Below are 17 oxygen vacancies in crystals that contain oxygen with their defect formation energy and gap between filled and empty levels. All values were calculated with PBE using Quantum ESPRESSO 7.5.

```
crystal     crystal structure                                                                                        defect  defect formation energy (eV)  gap between filled and empty levels (eV)
HfTi3O8                    Pm                                                     O vacancy (site 2 of 8), cell of 23 atoms                         6.162                                     0.116
MgV2O6                   C2/m                                                     O vacancy (5-fold site), cell of 26 atoms                         4.139                                     0.175
BaSnO3                   Cmmm            O vacancy (site 2 of 2), −1.2% biaxial strain in the (110) plane, cell of 29 atoms                         3.615                                     0.598
Mg2Zn3CdO6                 Cm                                                     O vacancy (site 6 of 6), cell of 23 atoms                         4.311                                     0.745
Ga4GeO8                  C2/m                                           O vacancy (next to 2 Ga and 1 Ge), cell of 25 atoms                         4.303                                     0.921
MgHfTa2O8                  C2                                                     O vacancy (site 2 of 4), cell of 23 atoms                         5.678                                     0.972
TiTaGaO6               P4_2nm                                                     O vacancy (site 2 of 3), cell of 35 atoms                         4.675                                     1.016
Ta2O5                    C2/m                                                     O vacancy (site 2 of 3), cell of 27 atoms                         6.082                                     1.263
MgZn5O6                    R3                                                     O vacancy (site 4 of 4), cell of 23 atoms                         3.732                                     1.357
HfO2                 I4_1/amd                                                                   O vacancy, cell of 29 atoms                         6.580                                     1.471
Sc2GaInO6               P-3m1                                           O vacancy (next to 3 Ga and 1 Sc), cell of 29 atoms                         3.317                                     1.478
Mg5Zn3O8                 C2/m                                                     O vacancy (site 3 of 4), cell of 31 atoms                         4.623                                     1.603
LaAgO2               P6_3/mmc                                                                   O vacancy, cell of 31 atoms                         4.143                                     1.670
MgZnO2                     Cm  O vacancy (next to 3 Mg and 1 Zn), −2% biaxial strain in the (10-10) plane, cell of 31 atoms                         5.139                                     1.859
Mg3Zn2O5                 C2/m                                           O vacancy (next to 2 Mg and 4 Zn), cell of 29 atoms                         4.654                                     1.899
HfSnO4                   Cmmm                                           O vacancy (next to 2 Hf and 1 Sn), cell of 23 atoms                         4.532                                     2.124
SiO2                   Pna2_1                                                     O vacancy (site 2 of 2), cell of 23 atoms                         0.944                                     5.560
```

No clear link between the gap between filled and empty levels and the defect formation energy appears in these data. The O vacancy in HfO2 (1.471 eV) and the O vacancy in Sc2GaInO6 (1.478 eV) differ little in gap between filled and empty levels. Their defect formation energy, however, is 6.580 eV and 3.317 eV respectively. The highest defect formation energy belongs to the O vacancy in HfO2 and the lowest defect formation energy to the O vacancy in SiO2. Crystals that contain hafnium (4 in the table) average 5.738 eV in defect formation energy, and the rest 4.129 eV. The defects are neutral, and their energies are for atoms exchanged with the pure elements.